### Films with (10-10) faces compared by surface energy, mean nearest-neighbour distance and work function

Below are surface energy, mean nearest-neighbour distance and work function of 11 films with (10-10) faces, calculated with PBEsol using the unnamed code.

| crystal | crystal structure | film | surface energy (J/m²) | mean nearest-neighbour distance (Å) | work function (eV) |
|---|---|---|---|---|---|
| ScCuSi(10-10) | P-62m | 16.4 Å | 2.045 | 2.530 | 3.2 |
| ZrN(10-10) | NiAs type | 8.2 Å | 2.369 | 2.223 | 3.4 |
| Ti3Nb3Bi2(10-10) | R32 | 10.8 Å | 1.633 | 2.692 | 3.7 |
| Ta2C(10-10) | CdI2 type | 8.0 Å | 3.942 | 2.135 | 3.8 |
| FeSn(10-10) | P6/mmm | 16.5 Å | 1.353 | 2.582 | 4.4 |
| CuSn(10-10) | NiAs type | 10.7 Å | 0.974 | 2.560 | 4.4 |
| CuAu2Sn3(10-10) | P-3m1 | 3.7 Å | 0.670 | 2.647 | 4.4 |
| GeSn2C(10-10) | P6_3mc | 13.5 Å | 0.507 | 2.306 | 4.6 |
| CoNiSi4(10-10) | R-3m | 4.4 Å | 1.972 | 2.251 | 4.6 |
| ScInN2(10-10) | R-3m | 5.6 Å | 2.578 | 2.084 | 4.6 |
| TiCrSb2(10-10) | P-3m1 | 10.5 Å | 1.264 | 2.702 | 4.8 |

Crystals with a larger mean nearest-neighbour distance mostly have a lower surface energy. Compare Ti3Nb3Bi2(10-10) and GeSn2C(10-10): the mean nearest-neighbour distance of Ti3Nb3Bi2(10-10) is larger (2.692 Å against 2.306 Å), while its surface energy is higher (1.633 J/m² against 0.507 J/m²). At 2.702 Å, the mean nearest-neighbour distance of TiCrSb2(10-10) is the largest here. The mean nearest-neighbour distance of ScInN2(10-10), 2.084 Å, is the smallest.